Calculated effective electron mass, electron affinity and ionisation energy of single layers

The table below lists the effective electron mass, electron affinity and ionisation energy of 6 single layers, calculated at the MS2 level with GPAW 26.7.0.

| crystal | electron mass (mₑ) | electron affinity (eV) | ionisation energy (eV) |
|---|---|---|---|
| CdI2 | 0.479 | 3.697 | 6.56 |
| GaTe | 0.269 | 3.729 | 5.50 |
| GeS | 0.351 | 3.398 | 5.33 |
| SnS | 0.210 | 3.172 | 4.85 |
| WTe2 | 0.305 | 3.600 | 4.84 |
| PbS | 0.163 | 2.720 | 4.52 |

For effective electron mass, the extremes are CdI2 at 0.479 mₑ and PbS at 0.163 mₑ, the former being the largest and the latter the smallest in the table. There is a general tendency for the ionisation energy to be higher where the effective electron mass is larger.

Compare GeS with GaTe: effective electron mass 0.351 mₑ against 0.269 mₑ, ionisation energy 5.33 eV against 5.50 eV. Here the larger effective electron mass comes with a lower ionisation energy, contrary to the tendency. For the 3 entries that contain sulfur, the mean effective electron mass is 0.241 mₑ. The remaining entries have a mean of 0.351 mₑ.